## Crystals that contain titanium: mean nearest-neighbour distance, Debye temperature, longitudinal speed of sound and Poisson's ratio

This table contains calculated values of mean nearest-neighbour distance, Debye temperature, longitudinal speed of sound and Poisson's ratio for 8 crystals that contain titanium. The calculations used SevenNet-0 and were carried out in SevenNet 0.13.0.

```
crystal                mean nearest-neighbour distance (Å)  elastic Debye temperature (K)  longitudinal speed of sound (km/s)  Poisson's ratio
TiCu4GeSe6 (Cm)                                      2.409                            186                               3.713            0.394
TiTaW2 (Cmm2)                                        2.705                            188                               4.040            0.430
TiBeCo2 (Heusler)                                    2.422                            494                               6.350            0.316
BaSrZrTiO6 (Pmm2)                                    2.125                            495                               6.369            0.263
HfTi2N3 (R32)                                        2.151                            582                               7.298            0.308
TiRhAs (half-Heusler)                                2.563                            249                               5.016            0.416
BaSrHfTiO6 (Cm)                                      2.118                            469                               5.908            0.250
Sr2Ti2P2OF2 (I4/mmm)                                 2.344                            395                               5.643            0.298
```

Of all entries, TiTaW2 has the highest Poisson's ratio, 0.430, and BaSrHfTiO6 the lowest, 0.250. On the whole, mean nearest-neighbour distance follows Poisson's ratio. Entries with a higher Poisson's ratio mostly show a larger mean nearest-neighbour distance. Compare TiCu4GeSe6 (Poisson's ratio 0.394, mean nearest-neighbour distance 2.409 Å) with TiBeCo2 (Poisson's ratio 0.316, mean nearest-neighbour distance 2.422 Å). Here the crystal with the higher Poisson's ratio has the smaller mean nearest-neighbour distance. Splitting the table into the 3 crystals that contain oxygen and the remainder gives mean Poisson's ratios of 0.270 and 0.373, respectively.